## Computed maximum atomic spin moment and band gap of crystals that contain oxygen

Calculations with HSEsol in VASP supplied the maximum atomic spin moment and band gap of the 14 crystals that contain oxygen shown in the table. The crystal structures were relaxed beforehand with PBE. The mean atomic mass is given by the composition alone and requires no calculation of the crystal.

```
crystal	structure	max. spin moment of an atom (μB)	band gap (eV)	mean atomic mass (u)
SrMnFeSbO6	R3	4.14	1.927	41.62
ZrFe2PbO6	R3	4.14	2.733	50.61
SrMnFeBiO6	R3	4.13	2.311	50.34
InFeO3	cubic perovskite	4.01	0.000	43.73
CaMn2O4	Fddd	3.72	3.762	30.56
FeO	rock salt	3.72	0.000	35.92
BaCr2Bi2O	P4/mmm	3.46	0.000	112.55
Li2MgMn3O8	R-3m	3.04	3.321	23.64
NaNdO2	I4_1/amd	2.83	3.714	49.81
CoCO3	R-3c	2.74	4.386	23.79
Ta3VO8	P2/m	2.23	0.000	60.15
Li3Ni2SbO6	C2/c	1.68	2.482	29.66
HfTi2VO8	Pm	0.98	2.579	37.76
La2AlRuO6	P4/mmm	0.76	0.000	50.19
```

Although their mean atomic mass is almost equal (50.34 u for SrMnFeBiO6, 50.19 u for La2AlRuO6), the two crystals differ markedly in maximum atomic spin moment, with 4.13 μB and 0.76 μB. In these crystals, the mean atomic mass and the maximum atomic spin moment do not appear to be related in any clear way.